## Crystals that contain tungsten, calculated shear modulus, transverse speed of sound and mean nearest-neighbour distance

The shear modulus, transverse speed of sound and mean nearest-neighbour distance below were calculated for 11 crystals that contain tungsten with MACE-MPA-0, using MACE 0.3.16.

| crystal | structure | shear modulus (GPa) | transverse speed of sound (km/s) | mean nearest-neighbour distance (Å) |
|---|---|---|---|---|
| W3Mo4 | C2/m | 130.8 | 3.1 | 2.736 |
| Ta4NbW3C4 | Pm | 114.3 | 2.8 | 2.151 |
| TaWSi2 | Pmc2_1 | 78.9 | 2.6 | 2.487 |
| Ta2WMoC4 | Pmm2 | 147.3 | 3.3 | 2.219 |
| Zr3NbW2N6 | Cm | 99.3 | 3.2 | 2.216 |
| TiNiWMo | F-43m | 62.9 | 2.4 | 2.669 |
| ZrWSiC | R3m | 58.1 | 2.5 | 2.287 |
| WSnO4 | P4/mmm | 92.1 | 3.1 | 2.182 |
| NbW2MoC4 | Pmm2 | 172.8 | 3.8 | 2.197 |
| TaW2Mo | P2/m | 121.3 | 2.7 | 2.754 |
| Ta5W5N12 | P321 | 99.8 | 2.7 | 2.083 |

Shear modulus ranges from 58.1 GPa for ZrWSiC to 172.8 GPa for NbW2MoC4. By and large, the crystals with the higher shear modulus are also those with the higher transverse speed of sound. Compare TaW2Mo with Zr3NbW2N6. With 121.3 GPa, TaW2Mo has the higher shear modulus (against 99.3 GPa), yet its transverse speed of sound of 2.7 km/s is lower than the 3.2 km/s of Zr3NbW2N6. For the 5 crystals that contain molybdenum, the mean shear modulus comes to 127.0 GPa. The remaining crystals give 90.4 GPa.